### Films with (11-20) faces: electron affinity, ionisation energy and band gap

For 9 films with (11-20) faces, the electron affinity, ionisation energy and band gap given below were obtained from HSE06@PBE calculations carried out in GPAW 26.7.0. All values refer to crystal structures that had been relaxed with LDA in an earlier step.

\begin{tabular}{lrrrrr}
\hline
crystal & crystal structure & film & electron affinity (eV) & ionisation energy (eV) & band gap (eV) \\
\hline
Li2NbBiO6(11-20) & R-3 & 7.7 Å & 5.6 & 8.30 & 2.65 \\
MgHgS2(11-20) & R3m & 8.1 Å & 4.0 & 6.70 & 2.71 \\
MgHgSe2(11-20) & P3m1 & 4.3 Å & 3.5 & 6.49 & 3.03 \\
GaAlP2(11-20) & P3m1 & 7.6 Å & 3.6 & 6.15 & 2.53 \\
SiGe3(11-20) & R3m & 11.8 Å, H-capped & 3.2 & 4.69 & 1.50 \\
NaSnP(11-20) & P6\_3mc & 3.8 Å & 2.9 & 4.13 & 1.23 \\
BaCa2Sb2(11-20) & P-3m1 & 10.2 Å & 2.2 & 4.07 & 1.86 \\
HfSiC2(11-20) & P3m1 & 5.0 Å & 2.8 & 3.98 & 1.16 \\
SrHfN2(11-20) & R-3m & 9.9 Å & 1.6 & 3.29 & 1.71 \\
\hline
\end{tabular}

The electron affinity ranges from 1.6 eV for SrHfN2(11-20) to 5.6 eV for Li2NbBiO6(11-20). A higher ionisation energy is, for most entries, accompanied by a larger electron affinity. The trend does not hold for MgHgSe2(11-20) and GaAlP2(11-20). Although the ionisation energy of MgHgSe2(11-20), 6.49 eV, is higher than that of GaAlP2(11-20), 6.15 eV, the electron affinity of MgHgSe2(11-20) (3.5 eV) is smaller than that of GaAlP2(11-20) (3.6 eV).